The table below lists the distance to the site's neighbours and gap between filled and empty levels of 11 iridium-doped crystals that contain oxygen, all calculated with HSE06 in the unnamed plane-wave code.

\begin{tabular}{lrrrr}
\hline
crystal & crystal structure & defect & mean distance to neighbours (Å) & gap between filled and empty levels (eV) \\
\hline
Al2O3 & R-3c & Ir-doped, cell of 40 atoms & 2.027 & 5.40 \\
BaNi2As2O8 & R-3 & Ir-doped, cell of 52 atoms & 1.841 & 2.50 \\
SiO2 & P3\_221 & Ir-doped, cell of 27 atoms & 1.882 & 2.37 \\
HfO2 & P4\_2/nmc & Ir-doped, cell of 24 atoms & 1.995 & 2.31 \\
ZrO2 & P4\_2/nmc & Ir-doped, cell of 48 atoms & 1.987 & 2.26 \\
Si2N2O & Cmc2\_1 & Ir-doped, cell of 60 atoms & 1.931 & 2.18 \\
Ta2O5 & C2/c & Ir-doped, cell of 28 atoms & 1.961 & 1.76 \\
SnO2 & P4\_2/mnm & Ir-doped, cell of 24 atoms & 2.006 & 1.75 \\
TaNO & C2/m & Ir-doped, cell of 36 atoms & 1.995 & 1.67 \\
MoO3 & P2\_1/c & Ir-doped, cell of 32 atoms & 1.855 & 1.43 \\
LiLa2FeO6 & R-3 & Ir-doped, cell of 40 atoms & 1.941 & 1.37 \\
\hline
\end{tabular}

No crystal in the table exceeds the gap between filled and empty levels of Ir-doped Al2O3, which is 5.40 eV, and none falls below that of Ir-doped LiLa2FeO6, which is 1.37 eV. Setting the gap between filled and empty levels against the distance to the site's neighbours, we find no consistent pattern in these crystals.